**Crystals of space group Pm that contain selenium: lattice parameter b and mean nearest-neighbour distance**

Calculations with PBE+D3(BJ) in GPAW 26.7.0 gave the lattice parameter b and mean nearest-neighbour distance of 10 crystals of space group Pm that contain selenium, which are listed in the table.

```
crystal        b (Å)  mean nearest-neighbour distance (Å)
HfPdTe2Se2    3.8415                               2.6330
Nb2W2Te3Se5   3.4164                               2.6080
TiMoTe2Se2    3.4510                               2.5957
W2Mo2Te5SeS2  3.3739                               2.5658
HfTaSe2S2     3.5030                               2.5273
HfPtSe3S      3.6848                               2.4998
NbMo3Se5S3    3.2665                               2.4589
Ta2Mo2Se3S5   3.2809                               2.4532
TiReSe2S2     3.1745                               2.4321
W2SeS3        3.1881                               2.4257
```

Of all entries, HfPdTe2Se2 had the largest lattice parameter b, at 3.8415 Å, and TiReSe2S2 the smallest, at 3.1745 Å. Where the mean nearest-neighbour distance was larger, the lattice parameter b was mostly larger too. Nb2W2Te3Se5 and HfPtSe3S did not fit this. The mean nearest-neighbour distance of Nb2W2Te3Se5 was larger (2.6080 Å against 2.4998 Å), but its lattice parameter b, 3.4164 Å, was smaller than the 3.6848 Å of HfPtSe3S.